Table of maximum gap near the Fermi level, change in volume per atom and maximum atomic spin moment, point defects in crystals that contain zinc

Calculated maximum gap near the Fermi level, change in volume per atom and maximum atomic spin moment for 9 point defects in crystals that contain zinc follow. Method: r2SCAN, program: unnamed code.

```
crystal    crystal structure                                                              defect  max. gap near the Fermi level (eV)  change in volume (%)  max. spin moment of an atom (μB)
ZnSiO3                   R-3                                          Ag-doped, cell of 40 atoms                                 3.2                 2.060                             0.457
TiZnO3                   R3c                                          In-doped, cell of 40 atoms                                 3.2                 1.421                             0.126
ScZnAlO4                 R3m  Cu-doped, −3% biaxial strain in the (0001) plane, cell of 28 atoms                                 2.6                 0.206                             0.622
Mg2ZnO3                P-3m1                                          Cu-doped, cell of 54 atoms                                 2.4                −0.104                             0.666
Sr2ZnMoO6               I4/m                                          Ta-doped, cell of 40 atoms                                 2.4                 0.319                             0.092
MgZnO2                 P-4m2                                          Cu-doped, cell of 32 atoms                                 1.4                −0.110                             0.627
ZnTe             zinc blende                                          Zr-doped, cell of 32 atoms                                 1.3                 2.024                             1.187
Mg2ZnSe2S              I-4m2                                                              20% As                                 1.2                 1.906                             0.332
ZnS                   P6_3mc                                          Rh-doped, cell of 32 atoms                                 0.6                 0.417                             1.738
```

Sorting by change in volume per atom gives no recognisable pattern in maximum atomic spin moment. Averaged over the 6 crystals that contain oxygen, change in volume per atom is 0.632 %. Over the remaining crystals it is 1.449 %. Compare Ag-doped ZnSiO3 and Zr-doped ZnTe: change in volume per atom nearly equal at 2.060 % and 2.024 %, maximum atomic spin moment well apart at 0.457 μB and 1.187 μB.